### Films that contain sulfur compared by electron affinity, ionisation energy and band gap

For 9 films that contain sulfur, the electron affinity, ionisation energy and band gap were calculated with HSE03 in VASP, and the results are collected below. All structures had been relaxed with PBEsol before the properties were calculated with a different method.

| crystal | crystal structure | film | electron affinity (eV) | ionisation energy (eV) | band gap (eV) |
|---|---|---|---|---|---|
| Pb4SeS3(11-20) | R-3m | 4.2 Å | 3.0 | 5.15 | 2.146 |
| Mg4CdS5(100) | I-4m2 | 6.0 Å | 3.1 | 6.51 | 3.425 |
| CdZnS2(11-20) | P3m1 | 3.9 Å | 3.2 | 6.78 | 3.551 |
| Be3CdSeS3(11-20) | R3m | 9.0 Å | 3.4 | 5.82 | 2.451 |
| Pb3SeS2(10-10) | P-3m1 | 3.7 Å | 3.4 | 4.58 | 1.157 |
| LiScS2(11-20) | P-6m2 | 17.4 Å | 3.4 | 5.46 | 2.024 |
| ThS2(001) | Pnma | 17.1 Å | 3.5 | 5.40 | 1.940 |
| CdHgSeS(11-20) | R3m | 6.4 Å | 4.2 | 6.00 | 1.813 |
| TiS2(110) | I-42d | 5.7 Å | 5.2 | 6.86 | 1.648 |

The band gap and the electron affinity largely run against each other: a larger band gap usually comes with a smaller electron affinity. CdZnS2(11-20) and Pb4SeS3(11-20) provide a counterexample. The band gap of CdZnS2(11-20) is larger (3.551 eV against 2.146 eV), but the electron affinity of CdZnS2(11-20) is larger (3.2 eV against 3.0 eV). The band gap ranges from 1.157 eV for Pb3SeS2(10-10) up to 3.551 eV for CdZnS2(11-20). Among the crystals, 4 contain cadmium. Their band gap averages 2.810 eV, while that of the others averages 1.783 eV.